This brief covers 9 films with (11-20) faces. Their surface energy, mean nearest-neighbour distance and work function, as listed in the table, were calculated with rev-vdW-DF2 in CP2K 2026.2.

```
crystal        crystal structure   film  surface energy (J/m²)  mean nearest-neighbour distance (Å)  work function (eV)
InBSbN(11-20)               P3m1  5.4 Å                   0.47                                1.831                 4.7
Ba2N(11-20)                 R-3m  9.9 Å                   0.42                                2.588                 2.1
Pb2SeS(11-20)               R-3m  6.5 Å                   0.68                                2.959                 4.3
Al2CS(11-20)                R-3m  4.8 Å                   1.86                                2.046                 4.1
PdTeSe(11-20)               P3m1  5.9 Å                   0.77                                2.563                 5.2
HfN(11-20)              wurtzite  5.2 Å                   1.44                                2.035                 3.2
LuB2(11-20)               P6/mmm  8.0 Å                   2.84                                2.022                 3.5
BaPdAs(11-20)              P-6m2  4.3 Å                   0.87                                2.683                 3.5
MoN(11-20)               WC type  5.7 Å                   2.34                                2.100                 4.4
```

In terms of work function, PdTeSe(11-20) (5.2 eV) and Ba2N(11-20) (2.1 eV) mark the two ends of the range. For these crystals, work function and mean nearest-neighbour distance vary largely independently of one another.